## Maximum atomic spin moment and gap between filled and empty levels of point defects in crystals that contain oxygen

The data set contains 10 point defects in crystals that contain oxygen. For each, the maximum atomic spin moment and gap between filled and empty levels were calculated with r2SCAN, using the unnamed code. Before the present calculations, each structure was relaxed with PBEsol.

```json
[
  {"crystal": "ZrTiO4", "crystal structure": "Pmc2_1", "defect": "Ti interstitial, cell of 25 atoms", "max. spin moment of an atom (μB)": 0.69, "gap between filled and empty levels (eV)": 0.283},
  {"crystal": "ZnO", "crystal structure": "wurtzite", "defect": "12.5% N", "max. spin moment of an atom (μB)": 0.38, "gap between filled and empty levels (eV)": 0.000},
  {"crystal": "MgZnO2", "crystal structure": "Cmmm", "defect": "Zn vacancy, cell of 31 atoms", "max. spin moment of an atom (μB)": 0.36, "gap between filled and empty levels (eV)": 0.000},
  {"crystal": "Ta3VO10", "crystal structure": "Pm", "defect": "2.5% N", "max. spin moment of an atom (μB)": 0.61, "gap between filled and empty levels (eV)": 1.094},
  {"crystal": "Al2GaInO6", "crystal structure": "Cm", "defect": "Zn-doped, cell of 30 atoms", "max. spin moment of an atom (μB)": 0.18, "gap between filled and empty levels (eV)": 0.016},
  {"crystal": "ZrTiPb2O6", "crystal structure": "Pmm2", "defect": "Sb-doped, cell of 40 atoms", "max. spin moment of an atom (μB)": 0.16, "gap between filled and empty levels (eV)": 0.000},
  {"crystal": "AgAuO", "crystal structure": "Cmme", "defect": "Ni-doped, cell of 24 atoms", "max. spin moment of an atom (μB)": 0.87, "gap between filled and empty levels (eV)": 0.696},
  {"crystal": "AlInCu2O4", "crystal structure": "C2/m", "defect": "In vacancy, −0.5% biaxial strain in the (001) plane, cell of 31 atoms", "max. spin moment of an atom (μB)": 0.29, "gap between filled and empty levels (eV)": 0.000},
  {"crystal": "Ba2ZrHfO6", "crystal structure": "P4/mmm", "defect": "F interstitial, cell of 31 atoms", "max. spin moment of an atom (μB)": 0.62, "gap between filled and empty levels (eV)": 0.548},
  {"crystal": "ZnCdO2", "crystal structure": "Pmn2_1", "defect": "Cu-doped, cell of 32 atoms", "max. spin moment of an atom (μB)": 0.66, "gap between filled and empty levels (eV)": 0.065}
]
```

Ta3VO10 with 2.5% N and the F interstitial in Ba2ZrHfO6 have nearly the same maximum atomic spin moment (0.61 μB and 0.62 μB) but clearly different values of the gap between filled and empty levels (1.094 eV and 0.548 eV). Crystals with a larger maximum atomic spin moment tend to have a larger gap between filled and empty levels as well, although the relation is not strict. The tendency does not hold for the Ti interstitial in ZrTiO4 and Ta3VO10 with 2.5% N. Although the maximum atomic spin moment of the Ti interstitial in ZrTiO4 is larger (0.69 μB compared with 0.61 μB), its gap between filled and empty levels, 0.283 eV, is smaller than that of Ta3VO10 with 2.5% N, 1.094 eV.